### Table of bulk modulus, effective electron mass and minimum optical phonon frequency for crystals that contain silicon

The table lists the bulk modulus, effective electron mass and minimum optical phonon frequency of 6 crystals that contain silicon, calculated with vdW-DF-C09 in SIESTA.

| crystal | structure | bulk modulus (GPa) | electron mass (mₑ) | min. optical phonon at Γ (cm⁻¹) |
|---|---|---|---|---|
| HfPtSi | half-Heusler | 183 | 1.022 | 186.7 |
| ZnSiN2 | R3m | 177 | 0.216 | 159.6 |
| CdMoSiO6 | P312 | 149 | 1.103 | −51.0 |
| Sr2SiO4 | I4/mmm | 141 | 0.539 | 152.2 |
| Si2CO6 | C2 | 96 | 0.576 | 134.9 |
| CaSiF6 | Fm-3m | 69 | 0.567 | −39.7 |

The bulk modulus is highest for HfPtSi (183 GPa) and lowest for CaSiF6 (69 GPa). Where the bulk modulus is higher, the minimum optical phonon frequency is mostly higher as well. One exception: CdMoSiO6 has a higher bulk modulus than Si2CO6 (149 GPa against 96 GPa), while its minimum optical phonon frequency is lower (−51.0 cm⁻¹ against 134.9 cm⁻¹).

Where the table shows a negative phonon frequency, the mode is imaginary and the structure is not stable in this form.